For 7 crystals of space group R-3m that contain thallium, the transverse speed of sound, elastic constant C11 and formation energy were calculated with MACE-MPA-0 using MACE. The results are given in the table.

```
crystal,transverse speed of sound (km/s),C11 (GPa),formation energy (eV/atom)
LaTlS2,1.88,74.38,-1.54
LaTlSe2,1.71,63.96,-1.47
LaTlTe2,1.55,54.44,-1.19
Mn2GaTlNi4,2.01,234.92,-0.08
TlCd3,0.60,28.37,0.04
Al4Ga3Tl,1.28,61.29,0.15
MgTl2N2,1.82,134.72,0.26
```

With some exceptions, the crystals with a higher elastic constant C11 are also those with a higher transverse speed of sound. Although the elastic constant C11 of Al4Ga3Tl (61.29 GPa) is higher than that of LaTlTe2 (54.44 GPa), the transverse speed of sound of Al4Ga3Tl (1.28 km/s) is lower than that of LaTlTe2 (1.55 km/s). The series LaTlS2 74.38 GPa, LaTlSe2 63.96 GPa, LaTlTe2 54.44 GPa differs only in one element, taken from successive periods of the same group. The elastic constant C11 decreases throughout.